Crystals of the CsCl type that contain silicon and their calculated density of states near the Fermi level, lattice parameter a and density

Collected here are the density of states near the Fermi level, lattice parameter a and density of 7 crystals of the CsCl type that contain silicon. None of the values is taken from experiment, since each was obtained in an r2SCAN calculation with the unnamed plane-wave code.

```
crystal  DOS within 0.2 eV of the Fermi level (states/eV per atom)   a (Å)  density (g/cm³)
SiSn                                                           0.5  3.4749            5.809
WSi                                                            1.1  3.0363           12.572
TaSi                                                           0.7  3.1342           11.274
NiSi                                                           0.2  2.7992            6.570
FeSi                                                           0.3  2.7269            6.873
ThSi                                                           1.3  3.6376            8.974
OsSi                                                           0.1  2.9357           14.328
```

The lattice parameter a spans a range from 2.7269 Å for FeSi up to 3.6376 Å for ThSi. Crystals with a larger lattice parameter a tend to have a higher density of states near the Fermi level as well, although the trend is not strict. Not all crystals follow the trend, as SiSn and WSi show. The lattice parameter a is larger for SiSn (3.4749 Å versus 3.0363 Å), but the density of states near the Fermi level of SiSn, 0.5 states/eV per atom, is lower than that of WSi, 1.1 states/eV per atom. In the results for OsSi and FeSi, the expected ordering is broken once more, as the density of states near the Fermi level of OsSi, 0.1 states/eV per atom, is lower than the 0.3 states/eV per atom of FeSi, even though OsSi has the larger lattice parameter a, with 2.9357 Å compared with 2.7269 Å.